The following values are calculated, not measured: band gap, mean nearest-neighbour distance, density of states near the Fermi level and Fermi velocity for 14 crystals of space group F-43m that contain lead, obtained with PBEsol in VASP.

| crystal | band gap (eV) | mean nearest-neighbour distance (Å) | DOS within 0.2 eV of the Fermi level (states/eV per atom) | mean Fermi velocity (×10⁵ m/s) |
|---|---|---|---|---|
| CoCuRePb | 0.00 | 2.6673 | 0.87 | 2.470 |
| Fe2PtPb | 0.00 | 2.7151 | 0.60 | 4.177 |
| Li2CuPb | 0.00 | 2.7515 | 0.26 | 10.121 |
| Li2AgPb | 0.00 | 2.8704 | 0.26 | 10.174 |
| InCuPtPb | 0.00 | 2.8994 | 0.54 | 7.631 |
| LiInPtPb | 0.00 | 2.9065 | 0.33 | 8.587 |
| NaInPtPb | 0.00 | 2.9782 | 0.34 | 8.658 |
| MgZnAgPb | 0.00 | 2.9888 | 0.47 | 10.573 |
| Zn2HgPb | 0.00 | 3.0291 | 0.41 | 11.062 |
| InCdPtPb | 0.00 | 3.0324 | 0.51 | 9.530 |
| Na2CdPb | 0.00 | 3.1832 | 0.18 | 7.397 |
| Na2LiPb | 0.00 | 3.1835 | 0.52 | 5.457 |
| Na2InPb | 0.00 | 3.2641 | 0.62 | 6.501 |
| CaLiPb2 | 0.00 | 3.2964 | 0.44 | 6.154 |

The mean nearest-neighbour distance and the density of states near the Fermi level vary largely independently of each other in these data. The mean nearest-neighbour distance ranges from 2.6673 Å for CoCuRePb to 3.2964 Å for CaLiPb2. For Na2CdPb the mean nearest-neighbour distance is 3.1832 Å, and for Na2LiPb it is 3.1835 Å, so the two are close. Their densities of states near the Fermi level, however, are 0.18 states/eV per atom and 0.52 states/eV per atom.

One should expect PBEsol band gaps to come out smaller than measured band gaps.